We calculate the band gap and energy above the bulk of 11 sheets that contain tungsten with r2SCAN+rVV10, using VASP 6.6.1, and collect the results in the table below.

| crystal | form | band gap (eV) | energy above the bulk (J/m²) |
|---|---|---|---|
| NbWMoS6 | 2 layers | 0.0 | 0.425 |
| WMoSe2S2 | 2 layers | 0.9 | 0.410 |
| NbWTe4 | single layer | 0.0 | 0.398 |
| NbWS4 | 2 layers | 0.0 | 0.395 |
| TaWSeS3 | 2 layers | 0.0 | 0.393 |
| ReWTeS3 | 2 layers | 0.0 | 0.393 |
| W2TeS3 | single layer | 1.7 | 0.371 |
| WS2 | single layer | 2.0 | 0.367 |
| WMoTe4 | 4 layers | 1.0 | 0.361 |
| WMoTe3Se | single layer | 1.3 | 0.350 |
| Ag2WSe4 | 2 layers | 1.2 | 0.322 |

- Crystals with a higher energy above the bulk mostly have a smaller band gap.
- A comparison of WMoSe2S2 and TaWSeS3 runs against this tendency. WMoSe2S2 has the higher energy above the bulk of the two (0.410 J/m² against 0.393 J/m²), while its band gap (0.9 eV) is larger than that of TaWSeS3 (0.0 eV).
- Grouping the 3 crystals that contain niobium gives a mean band gap of 0.0 eV. Outside this group the mean is 1.0 eV.